## The formation energy, refractive index, static permittivity and maximum zone-centre phonon frequency without LO shift of crystals that contain gallium

Below are calculated values for 13 crystals that contain gallium. The table gives the formation energy, refractive index, static permittivity and maximum zone-centre phonon frequency without LO shift, computed with PBEsol in VASP 6.6.1.

| crystal | structure | formation energy (eV/atom) | long-wavelength refractive index | static relative permittivity | max. phonon at Γ, no LO shift (cm⁻¹) |
|---|---|---|---|---|---|
| La2AlGaO6 | R-3 | -3.1290 | 2.2 | 30 | 729.18 |
| YGaO3 | P6_3/mmc | -2.8351 | 2.1 | 25 | 707.88 |
| RbHf2GaO6 | P4/mmm | -2.7265 | 2.0 | 24 | 757.91 |
| Sc2GaInO6 | P-3m1 | -2.5583 | 2.2 | 26 | 655.06 |
| GaIn3O6 | R3 | -1.7162 | 2.2 | 14 | 607.94 |
| Y2ScGaN4 | R3m | -1.4280 | 3.3 | 59 | 605.62 |
| Sc2AlGaN4 | P3m1 | -1.3374 | 2.5 | 12 | 739.34 |
| GaInCdS4 | P222 | -0.6365 | 2.5 | 10 | 334.20 |
| Ga2CdSe4 | I-4 | -0.5868 | 2.8 | 11 | 253.43 |
| GaAlP2 | Cm | -0.4853 | 3.1 | 12 | 438.08 |
| Al3GaAs2P2 | P3m1 | -0.4572 | 3.1 | 12 | 430.10 |
| AlGa4P5 | I-4m2 | -0.4373 | 3.2 | 12 | 455.38 |
| Ga2InN3 | P-3m1 | -0.0274 | 3.0 | 90 | 596.99 |

The maximum zone-centre phonon frequency without LO shift ranges from 253.43 cm⁻¹ for Ga2CdSe4 to 757.91 cm⁻¹ for RbHf2GaO6. In general, a higher maximum zone-centre phonon frequency without LO shift goes with a lower formation energy. An exception to the trend: Ga2InN3 has a higher maximum zone-centre phonon frequency without LO shift than GaInCdS4 (596.99 cm⁻¹ against 334.20 cm⁻¹), but a higher formation energy (-0.0274 eV/atom against -0.6365 eV/atom).